Below are lattice parameter c and density of states near the Fermi level of 10 crystals of space group P-62m. All values were calculated in SIESTA with PW91.

| crystal | c (Å) | DOS within 0.2 eV of the Fermi level (states/eV per atom) |
|---|---|---|
| TaN | 2.9219 | 0.100 |
| MoN | 2.8524 | 0.874 |
| NbN | 2.9191 | 0.152 |
| GaNi6Si2 | 2.7018 | 0.604 |
| Ni6Si2C | 2.8075 | 0.313 |
| Pt2Si | 3.6039 | 0.208 |
| Ni6Si2B | 2.8528 | 0.468 |
| Ni2P | 3.3534 | 0.643 |
| Mn2P | 3.2768 | 0.904 |
| Ti2P | 3.5148 | 0.887 |

Across the table, density of states near the Fermi level and lattice parameter c vary without a clear relation. Averaged over the 3 crystals that contain phosphorus, the density of states near the Fermi level is 0.811 states/eV per atom. Over the others it is 0.388 states/eV per atom. The highest density of states near the Fermi level belongs to Mn2P, at 0.904 states/eV per atom. The lowest density of states near the Fermi level belongs to TaN, at 0.100 states/eV per atom.